The maximum gap near the Fermi level and substitution energy of 16 bismuth-doped crystals that contain selenium follow. They were calculated with VASP, using r2SCAN.

```
crystal	crystal structure	defect	max. gap near the Fermi level (eV)	substitution energy (eV)
Ga4GeSb2Se	I-42m	Bi-doped, cell of 40 atoms	0.220	0.55
GaCuSe2	I-42d	Bi-doped, cell of 32 atoms	0.246	2.16
InCuSe2	I-42d	Bi-doped, cell of 32 atoms	0.281	1.58
SnSeS	I4_1md	Bi-doped, cell of 24 atoms	0.342	1.07
Sb4Te5Se	P-1	Bi-doped, cell of 30 atoms	0.384	-0.35
TiSn3SeS7	Cm	Bi-doped, cell of 24 atoms	0.440	1.18
Sn4Se3S5	R3m	Bi-doped, cell of 24 atoms	0.612	1.17
Zn3TeSeS	P3m1	Bi-doped, cell of 36 atoms	0.785	3.11
GeSn2Se5S	–	Bi-doped, sheet, cell of 27 atoms	0.797	1.14
Pb6Te5Se	P-3m1	Bi-doped, cell of 36 atoms	0.834	1.35
Mg2Cd3Se5	I-4m2	Bi-doped, cell of 50 atoms	0.970	2.97
GeSe2	I-42d	Bi-doped, cell of 48 atoms	1.101	1.23
Ga2Se3	I4_1md	Bi-doped, cell of 40 atoms	1.345	2.26
Al2CdSe4	I-4	Bi-doped, cell of 35 atoms	1.577	2.47
Zn5Se2S3	I-4m2	Bi-doped, cell of 50 atoms	1.713	3.56
MgSe	wurtzite	Bi-doped, cell of 72 atoms	1.839	4.16
```

Bi-doped MgSe has the largest maximum gap near the Fermi level in the table, 1.839 eV. Bi-doped Ga4GeSb2Se has the smallest maximum gap near the Fermi level, 0.220 eV. The maximum gap near the Fermi level and the substitution energy tend to rise together. A larger maximum gap near the Fermi level usually comes with a higher substitution energy. Not every pair fits. For Bi-doped GeSn2Se5S the maximum gap near the Fermi level is 0.797 eV and the substitution energy is 1.14 eV. For Bi-doped GaCuSe2 they are 0.246 eV and 2.16 eV. The substitution energy of Bi-doped GeSn2Se5S is lower, although its maximum gap near the Fermi level is larger. Defect energies here are for neutral defects. Atoms are exchanged with the pure elements.